Listed in the table are the electron affinity and band gap of 12 films that contain oxygen, computed with LDA using the VASP code. Before these calculations, the structures had been relaxed with another method, r2SCAN.

| crystal | crystal structure | film | electron affinity (eV) | band gap (eV) |
|---|---|---|---|---|
| ZnSn2O3(100) | C2/m | 8.9 Å | 3.26 | 1.9 |
| Y2Si2O7(010) | P2_1/c | 10.8 Å | 2.70 | 4.0 |
| ThSeO(100) | P4/nmm | 4.0 Å | 3.58 | 2.7 |
| NbCrO4(100) | I-4m2 | 7.7 Å | 4.96 | 0.2 |
| CsReO4(001) | I4_1/amd | 11.0 Å | 3.54 | 4.1 |
| V2O5(010) | Pmmn | 5.8 Å | 5.52 | 1.4 |
| Al3GaO6(11-20) | R-3 | 9.8 Å | 4.66 | 3.4 |
| Ge2SnO6(001) | C2/c | 5.3 Å | 6.14 | 1.2 |
| MgSb2O6(100) | P4_2/mnm | 9.5 Å | 6.73 | 1.8 |
| YOF(100) | P4/nmm | 5.7 Å | 1.61 | 3.4 |
| BaMgC2O6(11-20) | R-3m | 10.1 Å | 3.09 | 3.7 |
| TiGeO4(100) | P-42_1m | 9.1 Å | 6.21 | 1.9 |

A larger electron affinity and a smaller band gap tend to go together in these crystals, even if not every crystal fits the pattern. Not every pair follows this pattern. Compare CsReO4(001) and YOF(100): CsReO4(001) has the larger electron affinity, 3.54 eV to 1.61 eV, and still its band gap, 4.1 eV, is larger than the 3.4 eV of YOF(100). At one end of the range is MgSb2O6(100), whose electron affinity is largest in the table at 6.73 eV, and at the other end is YOF(100), whose electron affinity is smallest, at 1.61 eV.